The following table presents calculated values of the mean nearest-neighbour distance, density and formation energy for 9 crystals of two elements. The calculations were performed in VASP 6.6.1 with LAK. Unlike the other columns, the mean atomic mass is not calculated but is determined by the formula alone.

```
crystal    structure  mean nearest-neighbour distance (Å)  density (g/cm³)  mean atomic mass (u)  formation energy (eV/atom)
CaAl2    cubic Laves                                2.981            2.466                 31.35                     -0.3413
CrTe       NiAs type                                2.924            5.977                 89.80                     -0.2927
HfPd3     Cu3Au type                                2.869           12.376                124.44                     -0.7332
NbMo            Cmmm                                2.808            8.894                 94.43                     -0.0722
CrMo3          Fm-3m                                2.706            9.244                 84.96                      0.2050
Mo3Sn          Pm-3n                                2.659            9.792                101.64                      0.0969
IrW7            Pm-3                                2.607           18.833                184.89                      0.0431
Cr3Mo          Fm-3m                                2.563            8.070                 62.98                      0.5034
GaN        NiAs type                                2.140            7.097                 41.87                     -0.0383
```

Crystals with a larger mean nearest-neighbour distance tend to have a lower formation energy, although the relation is not strict. CrMo3 departs from this tendency: its mean nearest-neighbour distance is larger than that of GaN (2.706 Å against 2.140 Å), yet its formation energy is higher (0.2050 eV/atom against -0.0383 eV/atom). Among these crystals, the mean nearest-neighbour distance is largest for CaAl2 (2.981 Å) and smallest for GaN (2.140 Å).